**Table of band gaps: crystals of space group P-3m1 that contain nitrogen**

Using FLEUR and PBE, the band gaps were calculated for 8 crystals of space group P-3m1 that contain nitrogen. The results are tabulated below. The mean atomic mass given in the table is derived from the composition alone.

| crystal | band gap (eV) | mean atomic mass (u) |
|---|---|---|
| YAl2N3 | 0.646 | 30.8 |
| MgZn2N2 | 0.175 | 36.6 |
| YSc2N3 | 0.000 | 36.8 |
| TiMoN2 | 0.000 | 43.0 |
| CrMoN2 | 0.000 | 44.0 |
| YGa2N3 | 1.137 | 45.1 |
| YIn2N3 | 0.748 | 60.1 |
| TaMo3N4 | 0.000 | 65.6 |

The mean atomic mass and the band gap appear to be unrelated for the crystals considered here. Averaged over the 4 crystals that contain yttrium, the band gap is 0.633 eV. The remaining crystals average 0.044 eV.